Films with (001) faces: density of states near the Fermi level and work function

Each row is one of 8 films with (001) faces. The columns hold density of states near the Fermi level and work function. The values come from PBEsol calculations run in CP2K. Before these calculations, all structures had been relaxed with r2SCAN.

\begin{tabular}{lrrrr}
\hline
crystal & crystal structure & film & DOS within 0.2 eV of the Fermi level (states/eV per atom) & work function (eV) \\
\hline
Hf2Ta3(001) & C2/m & 8.7 Å & 1.20 & 3.470 \\
Sr2AlO4(001) & I4/mmm & 12.4 Å & 1.07 & 4.114 \\
NbNi4P2(001) & P4\_2/mnm & 7.0 Å & 0.79 & 4.792 \\
NiPdSiGe(001) & P2\_1 & 5.6 Å & 0.44 & 4.687 \\
HfN(001) & rock salt & 9.0 Å & 0.44 & 2.110 \\
Ta4InTe4Se4(001) & F-43m & 16.5 Å & 0.37 & 4.766 \\
CoPtSi2(001) & P2\_1 & 14.1 Å & 0.34 & 5.088 \\
Ba2PdO3(001) & Immm & 6.6 Å & 0.17 & 2.278 \\
\hline
\end{tabular}

Sorting by work function gives no clear order in density of states near the Fermi level. The density of states near the Fermi level ranges from 0.17 states/eV per atom for Ba2PdO3(001) to 1.20 states/eV per atom for Hf2Ta3(001). NbNi4P2(001) and Ta4InTe4Se4(001) share almost the same work function: 4.792 eV against 4.766 eV. Their density of states near the Fermi level differs clearly: 0.79 states/eV per atom against 0.37 states/eV per atom.